The values of minimum direct gap and effective electron mass shown here for 11 crystals that contain cadmium come from PBEsol calculations carried out in GPAW. Before these calculations, all structures had been relaxed using PBE. The mean atomic mass depends only on the formula, so it is not an outcome of the calculations.

| crystal | structure | minimum direct gap (eV) | mean atomic mass (u) | electron mass (mₑ) |
|---|---|---|---|---|
| Zn2Cd2TeSe3 | Pmm2 | 0.307 | 90 | 0.052 |
| Zn3CdTe3S | Pmm2 | 0.495 | 90 | 0.073 |
| Zn2CdHgS4 | P3m1 | 0.587 | 72 | 0.093 |
| CdHg5Te6 | C2 | 0.657 | 157 | 0.366 |
| ZnCdSn2O4 | Pm | 0.804 | 60 | 0.508 |
| CdPb3Te3S | Pmm2 | 0.908 | 144 | 0.516 |
| MgZn2CdTe4 | P3m1 | 0.913 | 97 | 0.086 |
| Mg3CdTe3S | Pmm2 | 1.311 | 75 | 0.158 |
| Cd2B2O5 | P-1 | 2.352 | 36 | 0.458 |
| CdSO4 | Pmn2_1 | 3.011 | 35 | 0.418 |
| CdCO3 | R-3c | 3.464 | 34 | 0.559 |

A larger minimum direct gap tends to go with a larger effective electron mass, although not in every case. This does not hold for MgZn2CdTe4 and CdHg5Te6. The minimum direct gap of MgZn2CdTe4 is larger (0.913 eV against 0.657 eV), but its effective electron mass of 0.086 mₑ is smaller than the 0.366 mₑ of CdHg5Te6. The effective electron mass is largest for CdCO3 and smallest for Zn2Cd2TeSe3, at 0.559 mₑ and 0.052 mₑ respectively.